Mean nearest-neighbour distance and maximum atomic spin moment across crystals that contain chlorine

We calculate the mean nearest-neighbour distance and maximum atomic spin moment of 6 crystals that contain chlorine with r2SCAN+D3(BJ), using VASP, and collect the results below. The mean atomic mass column reflects the formula of each crystal, not a computed value.

```json
[
  {"crystal": "RbEuCl3", "structure": "cubic perovskite", "mean atomic mass (u)": 68.8, "mean nearest-neighbour distance (Å)": 3.010, "max. spin moment of an atom (μB)": 6.59},
  {"crystal": "MnH4Cl2O2", "structure": "C2/m", "mean atomic mass (u)": 18.0, "mean nearest-neighbour distance (Å)": 1.372, "max. spin moment of an atom (μB)": 4.55},
  {"crystal": "MnH4SCl2O", "structure": "C2", "mean atomic mass (u)": 19.8, "mean nearest-neighbour distance (Å)": 1.523, "max. spin moment of an atom (μB)": 4.53},
  {"crystal": "VClO", "structure": "Pmmn", "mean atomic mass (u)": 34.1, "mean nearest-neighbour distance (Å)": 2.097, "max. spin moment of an atom (μB)": 1.88},
  {"crystal": "TiCl3", "structure": "R-3", "mean atomic mass (u)": 38.6, "mean nearest-neighbour distance (Å)": 2.410, "max. spin moment of an atom (μB)": 0.87},
  {"crystal": "CuH4Cl2O2", "structure": "Pmna", "mean atomic mass (u)": 18.9, "mean nearest-neighbour distance (Å)": 1.339, "max. spin moment of an atom (μB)": 0.66}
]
```

At 3.010 Å, the mean nearest-neighbour distance of RbEuCl3 is the largest in the set. CuH4Cl2O2 has the smallest, 1.339 Å. The mean atomic mass and the mean nearest-neighbour distance mostly increase together across the table. CuH4Cl2O2 and MnH4Cl2O2 go the other way. CuH4Cl2O2 has the higher mean atomic mass, 18.9 u against 18.0 u, and still its mean nearest-neighbour distance is smaller, 1.339 Å against 1.372 Å.